# Sheets that contain scandium: band gap, mean nearest-neighbour distance and in-plane Young's modulus

This table gives calculated values of the band gap, mean nearest-neighbour distance and in-plane Young's modulus for 6 sheets that contain scandium. All calculations were carried out with r2SCAN in VASP 6.6.1.

```
crystal      band gap (eV)  mean nearest-neighbour distance (Å)  in-plane Young's modulus (N/m)
ScSnSbTe4             0.63                               3.0051                            79.1
ScSbTe3               1.16                               2.9442                            62.4
Sc2GeTe2Se2           0.15                               2.7369                            95.5
Sc2Ge2S5              1.17                               2.5971                           161.1
ScCl3                 4.39                               2.4964                            23.0
ScFeCl6               1.60                               2.4047                            22.2
```

On the whole, the mean nearest-neighbour distance is smaller where the band gap is larger. Compare ScSnSbTe4 with Sc2GeTe2Se2: ScSnSbTe4 has the larger band gap (0.63 eV against 0.15 eV) but the larger mean nearest-neighbour distance (3.0051 Å against 2.7369 Å).